Computed mean nearest-neighbour distance and surface energy for films with (001) faces

Using SevenNet-l3i5 in SevenNet 0.13.0, we calculated the mean nearest-neighbour distance and surface energy of 10 films with (001) faces, and the results are listed below.

```
crystal        crystal structure    film  mean nearest-neighbour distance (Å)  surface energy (J/m²)
AgBr(001)              rock salt   5.8 Å                               2.8101                    0.1
Sr2CrO4(001)              I4/mmm  12.6 Å                               2.1312                    0.5
La2O3(001)                 P-3m1  12.1 Å                               2.4358                    0.6
ZrO2(001)                   Pnma  19.4 Å                               2.0193                    0.7
ZnSnO3(001)                 C2/m   7.6 Å                               1.9785                    0.8
Ga2O3(001)                  C2/m  11.3 Å                               1.8679                    1.0
ScN(001)               rock salt  13.6 Å                               2.2183                    1.1
Nb2CrCN2(001)               Immm   4.6 Å                               2.0692                    1.9
Fe2MoB4(001)                Immm   6.3 Å                               1.9548                    2.4
SiO2(001)                 rutile   9.4 Å                               1.7316                    2.5
```

In most cases, the crystals with a higher surface energy show a smaller mean nearest-neighbour distance. Exceptions exist. Take ScN(001): its surface energy, 1.1 J/m², is higher than that of ZrO2(001), 0.7 J/m². Yet its mean nearest-neighbour distance, 2.2183 Å, is larger than that of ZrO2(001), 2.0193 Å.

Nb2CrCN2(001) also breaks the pattern relative to ZnSnO3(001). With 1.9 J/m², its surface energy is higher than the 0.8 J/m² of ZnSnO3(001), while its mean nearest-neighbour distance is larger, at 2.0692 Å compared with 1.9785 Å. The highest surface energy in the table belongs to SiO2(001) (2.5 J/m²). The lowest surface energy belongs to AgBr(001) (0.1 J/m²).